**Density, longitudinal speed of sound, volume per atom and elastic constant C33 calculated for crystals of space group P4/mmm**

We report here the density, longitudinal speed of sound, volume per atom and elastic constant C33 of 16 crystals of space group P4/mmm, as calculated at the PET-OMat-S level in UPET.

\begin{tabular}{lrrrr}
\hline
crystal & density (g/cm³) & longitudinal speed of sound (km/s) & volume per atom (Å³) & C33 (GPa) \\
\hline
TiVN2 & 5.71 & 9.259 & 9.216 & 545.9 \\
BaHfAl2O6 & 7.22 & 6.862 & 10.709 & 318.4 \\
Ti2MnRh & 7.52 & 6.202 & 13.997 & 324.6 \\
Al3Co2Ir & 8.76 & 6.188 & 12.348 & 314.8 \\
MnFe6Co & 8.23 & 5.798 & 11.323 & 240.5 \\
FeNi6Pd & 9.29 & 5.700 & 11.495 & 260.9 \\
Mg2Mn2N & 4.04 & 5.628 & 14.173 & 121.6 \\
Mn2Ni9Pt & 9.97 & 5.478 & 11.563 & 252.4 \\
Zn2Ru4GeSn & 10.32 & 5.157 & 14.607 & 252.6 \\
Fe2Ni2Pd5Si & 9.61 & 4.887 & 13.643 & 194.4 \\
GaAlAs2 & 5.36 & 4.731 & 19.079 & 157.4 \\
NiPt & 15.82 & 4.531 & 13.316 & 257.1 \\
Na2CaIN & 3.22 & 4.503 & 23.388 & 114.3 \\
MgTaPt2 & 15.29 & 4.127 & 16.170 & 220.7 \\
ZnGeTe2 & 6.40 & 3.556 & 25.514 & 92.1 \\
Li2InSb & 5.06 & 3.470 & 20.542 & 53.9 \\
\hline
\end{tabular}

Of the crystals considered, TiVN2 has the highest elastic constant C33, at 545.9 GPa, whereas Li2InSb, at 53.9 GPa, has the lowest. Crystals with a higher elastic constant C33 generally have a higher longitudinal speed of sound as well. NiPt and Mg2Mn2N depart from this pattern: with 257.1 GPa against 121.6 GPa, NiPt has the higher elastic constant C33, yet its longitudinal speed of sound of 4.531 km/s is lower than the 5.628 km/s found for Mg2Mn2N.